## Computed density and lattice parameter a of crystals of space group R-3m that contain oxygen

This file holds density and lattice parameter a for 8 crystals of space group R-3m that contain oxygen. The values come from WC calculations run in GPAW 26.7.0.

| crystal | density (g/cm³) | a (Å) |
|---|---|---|
| CoAgO2 | 7.9 | 2.810 |
| LiCoO2 | 5.0 | 2.830 |
| NaCoO2 | 5.0 | 2.900 |
| GaAgO2 | 7.2 | 3.005 |
| MgZnO2 | 5.3 | 3.008 |
| NaScO2 | 3.6 | 3.146 |
| InAgO2 | 7.2 | 3.280 |
| InCuO2 | 6.4 | 3.302 |

The lattice parameter a is largest for InCuO2 and smallest for CoAgO2. The values are 3.302 Å and 2.810 Å. Knowing the lattice parameter a of a crystal here does not help predict its density. 3 crystals in the table contain cobalt. Their mean lattice parameter a is 2.847 Å, against 3.148 Å for the rest.